Crystals that contain tantalum: formation energy, density and Poisson's ratio

This table covers 11 crystals that contain tantalum. It shows formation energy, density and Poisson's ratio. These were computed with MACE-MPA-0, using MACE.

```
crystal     structure  formation energy (eV/atom)  density (g/cm³)  Poisson's ratio
TiTaNbC3         I4mm                      -0.729              9.1             0.23
Ta5Nb3N8         Amm2                      -1.097             12.4             0.29
Ta4NbV3C4          Pm                      -0.549             10.9             0.33
TaCr4CN4         P3m1                      -0.409              8.7             0.30
Hf2Ta3N5         Amm2                      -1.203             14.4             0.31
Ta5Nb           P-3m1                      -0.003             15.1             0.42
LuTaO4             C2                      -3.411              9.1             0.31
Li2TaNbO6        Amm2                      -2.622              4.3             0.38
TaCrCo           P3m1                       0.150             11.8             0.36
Ta2NbC3         P-3m1                      -0.612             12.1             0.27
Sr3HfTa2O9       Cmmm                      -3.168              7.7             0.31
```

Sorting by Poisson's ratio gives no clear order in formation energy. The two look unrelated in this set. 4 crystals here contain carbon. Their mean Poisson's ratio is 0.28. For the others, it is 0.34.